### The volume per atom, density of states near the Fermi level, density and lattice parameter c of crystals of space group Amm2 that contain antimony, as calculated

The following table holds calculated values of the volume per atom, density of states near the Fermi level, density and lattice parameter c for 6 crystals of space group Amm2 that contain antimony. The calculations were done with PBEsol in SIESTA 5.4.2.

| crystal | volume per atom (Å³) | DOS within 0.2 eV of the Fermi level (states/eV per atom) | density (g/cm³) | c (Å) |
|---|---|---|---|---|
| GaIn3Sb3N | 28.036 | 0.25 | 5.9 | 12.2925 |
| Au2PbSbP | 25.389 | 0.36 | 9.9 | 12.0998 |
| Mg6AgSb | 21.538 | 0.36 | 3.6 | 10.9087 |
| Mg6CuSb | 20.984 | 0.32 | 3.3 | 11.1097 |
| Mg6PdSb | 20.742 | 0.41 | 3.7 | 10.9676 |
| AlB3Sb2P2 | 16.918 | 0.15 | 4.5 | 10.4885 |

No clear tendency is found when the density is compared with the density of states near the Fermi level in this set. The density of states near the Fermi level ranges from 0.15 states/eV per atom for AlB3Sb2P2 to 0.41 states/eV per atom for Mg6PdSb.